Below are 15 crystals that contain tin with their mean nearest-neighbour distance and formation energy. We computed them with PBE+D3(BJ), using GPAW. The column with mean atomic mass needs no calculation. The formula fixes it.

```
crystal	structure	mean atomic mass (u)	mean nearest-neighbour distance (Å)	formation energy (eV/atom)
Pt2Sn2SeS7	P3m1	77.58	2.499	-0.46
TaSnS4	P-3m1	71.32	2.518	-0.81
TiSnTeS3	P3m1	65.06	2.549	-0.81
ZrSnS4	P3m1	56.36	2.566	-1.12
TiSn2Se3S3	P3m1	68.71	2.576	-0.69
SnS2	P6_3mc	60.94	2.579	-0.56
ZrGe2SnSe8	Pmm2	82.25	2.591	-0.37
GeSnAs2	R3m	85.30	2.597	0.12
HfTiSn3Se5S5	P3m1	75.84	2.600	-0.81
Sn5Se2S8	P3m1	67.20	2.603	-0.51
Sn3Se2S4	P-3m1	71.37	2.629	-0.49
NbSnSe4	P-3m1	87.92	2.656	-0.55
SnSe2	Pa-3	92.22	2.738	-0.17
PtSnTe4	P2/m	137.36	2.769	-0.27
ZrSnTe4	P2/m	120.06	2.898	-0.46
```

The largest mean nearest-neighbour distance is found for ZrSnTe4 (2.898 Å), the smallest mean nearest-neighbour distance for Pt2Sn2SeS7 (2.499 Å). Crystals with a higher mean atomic mass mostly have a larger mean nearest-neighbour distance as well. Not all crystals follow this. Pt2Sn2SeS7 has a higher mean atomic mass than SnS2, 77.58 u against 60.94 u. Its mean nearest-neighbour distance, 2.499 Å, is still smaller than the 2.579 Å of SnS2. This also happens for ZrGe2SnSe8 and Sn5Se2S8. ZrGe2SnSe8 has the higher mean atomic mass, 82.25 u compared with 67.20 u. Still, the mean nearest-neighbour distance of ZrGe2SnSe8 is smaller, 2.591 Å compared with 2.603 Å.